Using PBE in VASP 6.6.1, we calculated the volume per atom, formation energy and band gap of 17 crystals of space group P312, which the table below summarizes. Unlike the other columns, the mean atomic mass is derived from the formula rather than calculated.

```
crystal	volume per atom (Å³)	mean atomic mass (u)	formation energy (eV/atom)	band gap (eV)
Mn3ZnCd2Te6	26.1	101.72	-0.12	0.00
LuTiSO6	11.0	38.99	-2.19	0.00
Nb6CN2	13.9	66.38	-0.78	0.00
Al7Ir3WMo	15.0	87.11	-0.35	0.00
Nb6C2N	14.1	66.16	-0.65	0.00
MnCdTe2	26.9	105.64	-0.15	0.00
TaAl7Rh3W	15.3	71.87	-0.36	0.00
MnZnTe2	24.1	93.88	-0.12	0.00
TiAl7Rh3W	15.1	60.78	-0.41	0.00
Al7Ni3WMo	14.1	53.73	-0.19	0.00
TiAl10W	15.9	41.79	-0.17	0.00
HgSbAsO6	13.0	54.81	-1.07	0.43
LaTiBiO6	14.7	54.64	-2.34	1.64
BaNbAsO6	15.1	44.57	-2.29	2.03
SrNbAsO6	14.0	39.05	-2.29	2.27
CaNbAsO6	12.9	33.77	-2.27	2.30
LaTiTaO6	13.8	51.52	-3.21	3.43
```

The formation energy mostly increases together with the volume per atom. Compared with HgSbAsO6, LaTiBiO6 has a larger volume per atom (14.7 Å³ against 13.0 Å³) but a lower formation energy (-2.34 eV/atom against -1.07 eV/atom), contrary to the trend. Going down the group (CaNbAsO6 12.9 Å³, SrNbAsO6 14.0 Å³, BaNbAsO6 15.1 Å³), the volume per atom increases at every step. The mean volume per atom is 25.7 Å³ among the 3 crystals that contain tellurium and 14.1 Å³ among the rest. Since PBE usually overestimates volumes slightly, the resulting densities are slightly too low.